I ran 11 crystals of two elements through MACE at the MACE-MPA-0 level. The table gives their elastic constant C11 and minimum optical phonon frequency.

```
crystal   structure  C11 (GPa)  min. optical phonon at Γ (cm⁻¹)
CdTe       wurtzite      49.78                               27
LaIn3    Cu3Au type      80.01                               67
Ge7C           P3m1     111.40                               51
Cu2Ag3       P4/nmm     122.41                               39
ZrS2       fluorite     162.63                              168
Cu2Pt3        P-3m1     196.84                               76
TiAl3        I4/mmm     199.53                              193
Ta2P3         P-6m2     201.51                               76
V7Fe         I4/mmm     303.84                              165
WB2          P6/mmm     544.19                              295
MnB2         P6/mmm     567.36                              384
```

For minimum optical phonon frequency, MnB2 is at the top with 384 cm⁻¹. CdTe is at the bottom with 27 cm⁻¹. There is a rough trend. A higher elastic constant C11 mostly comes with a higher minimum optical phonon frequency. ZrS2 and Ta2P3 are a counterexample. With 201.51 GPa against 162.63 GPa, Ta2P3 has the higher elastic constant C11. But its minimum optical phonon frequency is lower: 76 cm⁻¹, against 168 cm⁻¹ for ZrS2.